**Crystals that contain strontium and their computed effective electron mass and c-axis phonon-limited electron mobility at 300 K**

For 10 crystals that contain strontium I ran r2SCAN calculations in VASP 6.6.1. The table shows the resulting effective electron mass and c-axis phonon-limited electron mobility at 300 K. The mobility also draws on other calculations: HSE06 bands from VASP, and GGA electron–phonon couplings from Quantum ESPRESSO.

```
crystal   structure  electron mass (mₑ)  c-axis phonon-limited electron mobility at 300 K (cm²/(V s))
SrCa2Sb2      P-3m1                 0.6                                                            30
Sr3SeS2       P-3m1                 0.4                                                            51
SrCa2S3       P-3m1                 0.4                                                            65
SrAsH           R3m                 0.4                                                            73
SrCa2Te3      P-3m1                 0.4                                                            76
SrSbH           R3m                 0.3                                                            90
SrMgTe2        R-3m                 0.4                                                           100
SrCa2N2       P-3m1                 0.3                                                           186
SrAg2S2       P-3m1                 0.2                                                           203
SrAg2Se2      P-3m1                 0.1                                                           338
```

- As a rough trend, the entries with a higher c-axis phonon-limited electron mobility at 300 K have a smaller effective electron mass.
- I'd point to SrMgTe2 and SrSbH as one exception. The c-axis phonon-limited electron mobility at 300 K is 100 cm²/(V s) for SrMgTe2 and 90 cm²/(V s) for SrSbH, while the effective electron mass is 0.4 mₑ for SrMgTe2 and 0.3 mₑ for SrSbH, so the effective electron mass of SrMgTe2 is larger despite its higher c-axis phonon-limited electron mobility at 300 K.
- I get the highest c-axis phonon-limited electron mobility at 300 K for SrAg2Se2, 338 cm²/(V s), and the lowest c-axis phonon-limited electron mobility at 300 K for SrCa2Sb2, 30 cm²/(V s).